Here we have 6 crystals of space group I4/mmm. Their volume per atom and density were computed with PBEsol, using SIESTA. The mean atomic mass in the table is not a calculated result: it follows directly from the chemical formula.

```
crystal   volume per atom (Å³)  mean atomic mass (u)  density (g/cm³)
W                         16.2                183.84            18.89
Pt3Sb                     16.7                176.75            17.57
LaCd4                     24.4                117.71             8.00
LuAu2B2C                  13.5                100.42            12.38
Sr2HgN2                   19.3                 80.77             6.94
InS                       29.0                 73.44             4.20
```

If you compare crystals two at a time, the one with the higher density mostly has the smaller volume per atom. The tendency does not hold for W compared with LuAu2B2C. Although the density of W is higher, at 18.89 g/cm³ against 12.38 g/cm³, its volume per atom of 16.2 Å³ is larger than the 13.5 Å³ of LuAu2B2C. Density depends on both mass and volume. For W the larger volume per atom is outweighed by heavier atoms, 183.84 u on average compared with 100.42 u for LuAu2B2C, so W ends up denser. The largest volume per atom in the table belongs to InS (29.0 Å³), the smallest to LuAu2B2C (13.5 Å³).